The table below lists band gap and mean nearest-neighbour distance for 13 sheets that contain gallium, calculated with r2SCAN in the unnamed code.

\begin{tabular}{lrr}
\hline
crystal & band gap (eV) & mean nearest-neighbour distance (Å) \\
\hline
GaS & 2.797 & 2.33 \\
AlGa5Se3S3 & 2.607 & 2.39 \\
Ga3InS4 & 2.587 & 2.36 \\
GaSe & 2.468 & 2.45 \\
AlGaTeSe & 2.172 & 2.52 \\
AlGaTe2 & 2.123 & 2.58 \\
Ga3Te2S & 2.022 & 2.47 \\
Ga4TeSeS2 & 1.956 & 2.40 \\
GaTe & 1.792 & 2.55 \\
Ga4Te2SeS & 1.791 & 2.46 \\
Ga2In2Te2SeS & 1.671 & 2.52 \\
Ga2TeSeS & 0.000 & 2.54 \\
Ga3Tl3Te3Se2S & 0.000 & 2.61 \\
\hline
\end{tabular}

The table shows a tendency for band gap to be smaller where mean nearest-neighbour distance is larger. AlGaTe2 and Ga4Te2SeS run against this tendency. AlGaTe2 has the larger mean nearest-neighbour distance, 2.58 Å against 2.46 Å, yet its band gap is larger: 2.123 eV against 1.791 eV. GaTe and Ga2TeSeS have nearly the same mean nearest-neighbour distance, 2.55 Å and 2.54 Å, but clearly different band gap: 1.792 eV against 0.000 eV.